### Table of substitution energy, distance to the site's neighbours and change in volume per atom for point defects in crystals that contain oxygen

Below are vdW-DF-cx values of substitution energy, distance to the site's neighbours and change in volume per atom for 10 point defects in crystals that contain oxygen, all calculated with SIESTA 5.4.2.

\begin{tabular}{lrrrrr}
\hline
crystal & crystal structure & defect & substitution energy (eV) & mean distance to neighbours (Å) & change in volume (\%) \\
\hline
Hf3SnO8 & Immm & Al-doped, cell of 24 atoms & 4.7 & 1.98 & -2.587 \\
LiInO & P4/mmm & N-doped, cell of 24 atoms & 4.1 & 2.20 & 1.035 \\
Ir3WO8 & Cmmm & As-doped, cell of 24 atoms & 4.0 & 2.22 & 5.376 \\
ScGaCu2O4 & P-3m1 & Zn-doped, cell of 32 atoms & 1.4 & 2.12 & 0.545 \\
MgRh2O4 & spinel & Ir-doped, cell of 28 atoms & 0.9 & 2.07 & 0.444 \\
Ca3SnO & Pm-3m & Ge-doped, cell of 40 atoms & 0.3 & 3.35 & -0.784 \\
La2O3 & Ia-3 & Sc-doped, cell of 40 atoms & 0.2 & 2.20 & -2.506 \\
LiO8 & C2/m & N-doped, cell of 36 atoms & 0.1 & 1.18 & 1.187 \\
TaIrO4 & Pmn2\_1 & Ti-doped, cell of 24 atoms & -1.6 & 2.01 & -1.183 \\
IrO2 & P4\_2/mnm & Ca-doped, cell of 24 atoms & -3.4 & 2.16 & 3.745 \\
\hline
\end{tabular}

Al-doped Hf3SnO8 sits at the bottom of the change in volume per atom range with -2.587 %, and As-doped Ir3WO8 at the top with 5.376 %. The values of change in volume per atom scatter without a clear dependence on distance to the site's neighbours. For the 3 crystals that contain iridium, the mean change in volume per atom comes to 2.646 %. The other crystals average -0.381 %. As-doped Ir3WO8 and Sc-doped La2O3 nearly match in distance to the site's neighbours (2.22 Å, 2.20 Å) but not in change in volume per atom (5.376 %, -2.506 %).